Computed formation energy and band gap, crystals of space group R-3m that contain oxygen

Calculated formation energy and band gap for 18 crystals of space group R-3m that contain oxygen are tabulated here. Method: PBEsol, program: Quantum ESPRESSO. The atomic mass column is taken from the formula and was not calculated.

```
crystal     formation energy (eV/atom)  band gap (eV)  mean atomic mass (u)
CoPdO2                         −0.9266            0.0                    49
Zr4TiO10                       −3.3699            2.1                    38
ScAl2GeNO                      −1.3886            0.0                    34
Co3CuPd4O8                     −0.8067            0.0                    50
Zr2NO                          −2.2910            0.0                    53
Zn2AlGa3O8                     −2.0692            2.8                    35
Mg3ZnGe2O8                     −2.2081            2.4                    29
Nb4CNO2                        −1.3358            0.0                    54
ScAl2CNO                       −1.6689            0.2                    23
ScAlSiO                        −1.4523            0.0                    29
MgZn4Cd3O8                     −1.3719            0.2                    47
Al3NO3                         −2.5971            4.1                    20
BaZnO2                         −1.9545            2.4                    59
KYO2                           −2.8381            4.0                    40
SrZnO2                         −2.0445            2.4                    46
Mg2AlGa3O8                     −2.4238            3.5                    29
ZnCd4O5                        −1.0948            0.0                    60
Ba3Nb2O8                       −2.9627            4.5                    56
```

In most cases a higher formation energy comes with a smaller band gap. ScAl2CNO and Zr2NO run against this: ScAl2CNO has the higher formation energy (−1.6689 eV/atom against −2.2910 eV/atom), yet its band gap is larger, 0.2 eV against 0.0 eV. The formation energy spans −3.3699 eV/atom (Zr4TiO10) to −0.8067 eV/atom (Co3CuPd4O8).